Calculated minimum optical phonon frequency, maximum zone-centre phonon frequency without LO shift and mean nearest-neighbour distance for crystals that contain oxygen

Each row of the table is one of 8 crystals that contain oxygen. The columns hold minimum optical phonon frequency, maximum zone-centre phonon frequency without LO shift and mean nearest-neighbour distance. These were obtained from calculations with MACE-MPA-0+D3(BJ) in MACE.

\begin{tabular}{lrrr}
\hline
crystal & min. optical phonon at Γ (cm⁻¹) & max. phonon at Γ, no LO shift (cm⁻¹) & mean nearest-neighbour distance (Å) \\
\hline
BPO4 (I-4) & 226.27 & 1082 & 1.480 \\
NaNbO3 (R3c) & 100.05 & 902 & 2.004 \\
Li2TaPO6 (R-3) & 84.87 & 878 & 1.796 \\
Ba2Sc3GaO8 (P3) & -96.76 & 863 & 2.046 \\
Sr3ZrTi2O9 (Cmmm) & -199.33 & 836 & 2.114 \\
NaLaZr2O6 (I-42m) & -133.48 & 774 & 2.190 \\
ZrHfPb2O6 (P4mm) & -71.14 & 748 & 2.147 \\
YAlO3 (R3m) & -70.59 & 737 & 2.010 \\
\hline
\end{tabular}

Of all crystals in the table, NaLaZr2O6 has the largest mean nearest-neighbour distance, with 2.190 Å. BPO4 has the smallest, with 1.480 Å. The data show an inverse tendency. A larger mean nearest-neighbour distance generally comes with a lower minimum optical phonon frequency.

The tendency does not hold for every pair. For NaNbO3, the mean nearest-neighbour distance is larger than for Li2TaPO6 (2.004 Å and 1.796 Å), but the minimum optical phonon frequency is higher (100.05 cm⁻¹ and 84.87 cm⁻¹). NaNbO3 and YAlO3 have nearly the same mean nearest-neighbour distance, 2.004 Å and 2.010 Å. Their minimum optical phonon frequency differs clearly, with 100.05 cm⁻¹ for NaNbO3 and -70.59 cm⁻¹ for YAlO3. An imaginary phonon frequency is reported here with a negative sign. Such a frequency marks the structure as unstable in this form. Not all of these crystals are known to be makeable. Some exist only on paper, and calculations of this kind do not settle the question.